## How crystals of space group Cm that contain nitrogen compare in band gaps

For 8 crystals of space group Cm that contain nitrogen, we calculate the band gaps with WC, running the calculations in FLEUR MaX-R8.1, and collect the results in the table below. Before these calculations, PBEsol relaxes the crystal structures. The formula alone fixes the mean atomic mass, so this column is not a computed result.

| crystal | band gap (eV) | mean atomic mass (u) |
|---|---|---|
| Hf2NbW2N5 | 0.00 | 88.76 |
| InAlN2 | 1.18 | 42.45 |
| YSc3InN5 | 0.69 | 40.86 |
| YSc3GaN5 | 0.42 | 36.35 |
| Sc2AlInN4 | 1.26 | 35.97 |
| ZrTi3CrN5 | 0.00 | 35.69 |
| Sc3Al2InN6 | 1.16 | 32.31 |
| YSc3AlN5 | 0.29 | 32.08 |

We find no obvious pattern linking the mean atomic mass to the band gap across the table. The band gap climbs steadily down the group, as the series YSc3AlN5 0.29 eV, YSc3GaN5 0.42 eV, YSc3InN5 0.69 eV shows.